Each row of the table is one of 11 crystals with the rutile structure. The columns give the minimum direct gap, density and lattice parameter c. These are results of WC calculations in GPAW.

| crystal | minimum direct gap (eV) | density (g/cm³) | c (Å) |
|---|---|---|---|
| SiO2 | 5.177 | 4.18 | 2.693 |
| GeO2 | 1.401 | 6.10 | 2.894 |
| TiO2 | 1.851 | 4.25 | 2.948 |
| MgH2 | 4.461 | 1.46 | 3.008 |
| NiF2 | 1.255 | 4.93 | 3.040 |
| MgF2 | 6.967 | 3.15 | 3.060 |
| HfO2 | 3.832 | 9.29 | 3.216 |
| FeF2 | 0.307 | 4.37 | 3.312 |
| MgCl2 | 4.574 | 2.43 | 3.708 |
| CdCl2 | 2.460 | 4.08 | 3.891 |
| PbCl2 | 2.988 | 4.70 | 4.367 |

PbCl2 has the largest lattice parameter c, with 4.367 Å. SiO2 has the smallest, with 2.693 Å. Sort the crystals by density. The lattice parameter c then follows no clear trend. The mean lattice parameter c is 3.989 Å for the 3 crystals that contain chlorine. It is 3.021 Å for the others.